What you see in the table are the maximum shift of a host atom, defect formation energy and outward shift of the neighbours of 15 carbon vacancies, calculated with PBEsol using VASP.

```json
[
  {"crystal": "Ti2Ta2C3", "crystal structure": "R3m", "defect": "C vacancy (site 3 of 3), cell of 27 atoms", "max. shift of a host atom (Å)": 0.11, "defect formation energy (eV)": 0.733, "mean outward shift of neighbours (Å)": 0.0},
  {"crystal": "Si7C", "crystal structure": "P-4m2", "defect": "C vacancy, cell of 31 atoms", "max. shift of a host atom (Å)": 0.36, "defect formation energy (eV)": 0.446, "mean outward shift of neighbours (Å)": 0.0},
  {"crystal": "Si3C", "crystal structure": "P-4m2", "defect": "C vacancy, +1.2% biaxial strain in the (001) plane, cell of 31 atoms", "max. shift of a host atom (Å)": 0.36, "defect formation energy (eV)": 0.924, "mean outward shift of neighbours (Å)": 0.0},
  {"crystal": "Hf2TaNbC4", "crystal structure": "P2/m", "defect": "C vacancy (next to 3 Hf, 1 Nb and 2 Ta), cell of 31 atoms", "max. shift of a host atom (Å)": 0.12, "defect formation energy (eV)": 1.039, "mean outward shift of neighbours (Å)": 0.1},
  {"crystal": "WMoC2", "crystal structure": "Pmm2", "defect": "C vacancy (next to 4 Mo and 2 W), cell of 31 atoms", "max. shift of a host atom (Å)": 0.03, "defect formation energy (eV)": 2.508, "mean outward shift of neighbours (Å)": 0.0},
  {"crystal": "Si8Ge3C5", "crystal structure": "P-4", "defect": "C vacancy (site 4 of 4), cell of 31 atoms", "max. shift of a host atom (Å)": 0.13, "defect formation energy (eV)": 2.270, "mean outward shift of neighbours (Å)": 0.1},
  {"crystal": "LaCo2C2", "crystal structure": "I4/mmm", "defect": "C vacancy, cell of 24 atoms", "max. shift of a host atom (Å)": 0.06, "defect formation energy (eV)": 0.711, "mean outward shift of neighbours (Å)": 0.1},
  {"crystal": "YC2", "crystal structure": "I4/mmm", "defect": "C vacancy, cell of 23 atoms", "max. shift of a host atom (Å)": 0.50, "defect formation energy (eV)": 0.488, "mean outward shift of neighbours (Å)": -0.5},
  {"crystal": "TiWMoC2", "crystal structure": "R3m", "defect": "C vacancy (next to 3 Mo and 3 W), cell of 34 atoms", "max. shift of a host atom (Å)": 0.09, "defect formation energy (eV)": -0.778, "mean outward shift of neighbours (Å)": 0.0},
  {"crystal": "Ti2CN", "crystal structure": "R-3m", "defect": "C vacancy, cell of 27 atoms", "max. shift of a host atom (Å)": 0.11, "defect formation energy (eV)": 0.794, "mean outward shift of neighbours (Å)": 0.1},
  {"crystal": "GeC", "crystal structure": "R3m", "defect": "C vacancy (site 5 of 5), cell of 29 atoms", "max. shift of a host atom (Å)": 0.11, "defect formation energy (eV)": 3.220, "mean outward shift of neighbours (Å)": -0.1},
  {"crystal": "Si7SnC8", "crystal structure": "Pm", "defect": "C vacancy (site 6 of 8), cell of 31 atoms", "max. shift of a host atom (Å)": 0.13, "defect formation energy (eV)": 3.936, "mean outward shift of neighbours (Å)": 0.0},
  {"crystal": "Si4SnC5", "crystal structure": "R3m", "defect": "C vacancy (site 2 of 5), cell of 39 atoms", "max. shift of a host atom (Å)": 0.12, "defect formation energy (eV)": -0.063, "mean outward shift of neighbours (Å)": -0.1},
  {"crystal": "GeSiC2", "crystal structure": "P3m1", "defect": "C vacancy (next to 1 Ge and 3 Si), −1% biaxial strain in the (0001) plane, cell of 31 atoms", "max. shift of a host atom (Å)": 0.15, "defect formation energy (eV)": 3.536, "mean outward shift of neighbours (Å)": 0.0},
  {"crystal": "LaCI", "crystal structure": "–", "defect": "C vacancy, sheet, cell of 23 atoms", "max. shift of a host atom (Å)": 0.63, "defect formation energy (eV)": 1.210, "mean outward shift of neighbours (Å)": -0.6}
]
```

Sorting by maximum shift of a host atom tells you little about the defect formation energy. The two don't follow each other in any obvious way in this set. A quick split helps here: the 3 crystals that contain germanium come to 3.009 eV in mean defect formation energy, the others to 0.996 eV.

The energies refer to neutral defects, where atoms are exchanged with the pure elements.